For 6 crystals that contain arsenic I calculated the volume per atom and Young's modulus with PET-MAD-S 1.6, running the calculations in UPET 0.3.1. The results are in the table that follows. I did not calculate the mean atomic mass. It comes directly from the chemical formula.

```
crystal,volume per atom (Å³),Young's modulus (GPa),mean atomic mass (u)
Ga3In3Sb2As4 (Cm),27.61,72,91
NbAs2 (C2/m),18.37,179,81
Al3GaSbAs2P (Amm2),23.78,94,57
Al5GaIn2As8 (I-4m2),24.19,89,65
Ca6Ag6SbAsP4 (P-6),21.00,97,67
Al2GaIn3Sb3As3 (Cm),28.66,66,88
```

I find the highest Young's modulus for NbAs2, 179 GPa, and the lowest for Al2GaIn3Sb3As3, 66 GPa. The order by volume per atom is the exact reverse of the order by Young's modulus here. The 3 crystals that contain indium have a mean Young's modulus of 76 GPa, the others one of 123 GPa.